Here we have 13 crystals that contain germanium, and for each one the table lists the basal-plane product of resistivity and mean free path, mean nearest-neighbour distance and formation energy, all calculated with PBEsol in GPAW 26.7.0.

| crystal | basal-plane product of resistivity and mean free path (×10⁻¹⁶ Ω m²) | mean nearest-neighbour distance (Å) | formation energy (eV/atom) |
|---|---|---|---|
| LaAlGe (P-6m2) | 58.23 | 2.7467 | -0.72 |
| ZrTiGe2 (R-3m) | 47.66 | 2.6067 | -0.66 |
| LaCu2Ge2 (I4/mmm) | 16.47 | 2.5977 | -0.60 |
| BaAl2AuGe (I4mm) | 18.08 | 2.7406 | -0.59 |
| WMoSi3Ge (P4mm) | 55.94 | 2.5964 | -0.41 |
| SrCu2Ge2 (I4/mmm) | 14.49 | 2.6135 | -0.41 |
| SrAl2Ge2 (P-3m1) | 64.98 | 2.6788 | -0.40 |
| TiTaGe2 (P4mm) | 8.30 | 2.6486 | -0.37 |
| NbMoGe4 (P4/mmm) | 16.32 | 2.7057 | -0.32 |
| InAuPdGe (P3m1) | 9.55 | 2.6327 | -0.27 |
| TiTaGe2 (P4/mmm) | 9.00 | 2.7579 | -0.26 |
| MgRhGe3 (I4mm) | 10.57 | 2.5596 | -0.25 |
| TiGe3 (I4/mmm) | 9.00 | 2.6969 | -0.14 |

Broadly, crystals with a larger basal-plane product of resistivity and mean free path have a lower formation energy, though not every pair follows this. Not every pair fits. With 64.98 ×10⁻¹⁶ Ω m², SrAl2Ge2 has a larger basal-plane product of resistivity and mean free path than LaCu2Ge2 (16.47 ×10⁻¹⁶ Ω m²), and still its formation energy of -0.40 eV/atom is higher than that of LaCu2Ge2, -0.60 eV/atom.

Whether all of these crystals can be made is not something these calculations show, and some are known only on paper.